**Band gaps of crystals that contain lithium**

This screening covered 10 crystals that contain lithium. Their band gaps were computed with G0W0@LDA in ABINIT 10.8.3 and are collected in the table. The crystal structures used here had been relaxed beforehand with PBEsol. The mean atomic mass depends only on the formula, so it is not a result of the calculations.

\begin{tabular}{lrr}
\hline
crystal & band gap (eV) & mean atomic mass (u) \\
\hline
NaLiO (P4/nmm) & 6.0 & 15.31 \\
LiZnN (half-Heusler) & 1.7 & 28.78 \\
LiTaO3 (cubic perovskite) & 3.9 & 47.18 \\
LiCl (wurtzite) & 8.9 & 21.20 \\
LiCuO (Cmme) & 2.2 & 28.83 \\
BaLiBi (P-6m2) & 0.7 & 117.75 \\
LiCl (rock salt) & 9.2 & 21.20 \\
Li2O (antifluorite) & 7.7 & 9.96 \\
Li3Bi (Fm-3m) & 0.9 & 57.45 \\
Li4SO (P-43m) & 4.5 & 12.64 \\
\hline
\end{tabular}

The largest band gap in the table, 9.2 eV, is found for LiCl (rock salt). At the other end, BaLiBi has the smallest band gap, 0.7 eV. On the whole, the higher the mean atomic mass, the smaller the band gap. Compare LiCl (wurtzite) and Li4SO. The mean atomic mass of LiCl (wurtzite) (21.20 u) is higher than that of Li4SO (12.64 u), but the band gap of LiCl (wurtzite) (8.9 eV) is larger than that of Li4SO (4.5 eV).